**Computed values of distance to the site's neighbours and change in volume per atom for point defects in crystals that contain potassium**

My calculations with PBE in GPAW 26.7.0 gave the distance to the site's neighbours and change in volume per atom of the 13 point defects in crystals that contain potassium shown in the table.

```
crystal    crystal structure                                                             defect  mean distance to neighbours (Å)  change in volume (%)
KLaIrO4                 I4mm                                                              25% N                            1.921                 2.018
K3Au3Sb2                R-3m                                         Ge-doped, cell of 32 atoms                            2.490                -0.266
KNaLi2Se2               P4mm                                         Br-doped, cell of 24 atoms                            2.742                 6.189
KO                     P-62m                                         Cl-doped, cell of 36 atoms                            2.913                 7.075
KNaSe           half-Heusler                                                           12.5% Sr                            3.034                 1.532
CsKGaAgF6              F-43m                                         Rb-doped, cell of 40 atoms                            3.089                -0.792
KBiS2                   R-3m                                         Sb-doped, cell of 28 atoms                            3.195                 2.362
KS                     P-62m                                                           8.33% Br                            3.204                 2.968
KBr                     R-3m                  12.5% Ba, −2.4% biaxial strain in the (111) plane                            3.285                 4.163
KCl                rock salt                                         Se-doped, cell of 32 atoms                            3.285                 1.525
KMnP                  P4/nmm                    25% Rb, −1.5% biaxial strain in the (001) plane                            3.386                 2.374
CsK5Cl6                 C2/m                                                           16.7% Te                            3.534                 5.481
K2Te                    Immm  Bi-doped, +1% biaxial strain in the (110) plane, cell of 24 atoms                            3.657                 0.738
```

I found the largest distance to the site's neighbours for Bi-doped K2Te, at 3.657 Å, while the smallest belongs to KLaIrO4 with 25% N, at 1.921 Å. I could not find any clear relation between the distance to the site's neighbours and the change in volume per atom in this table.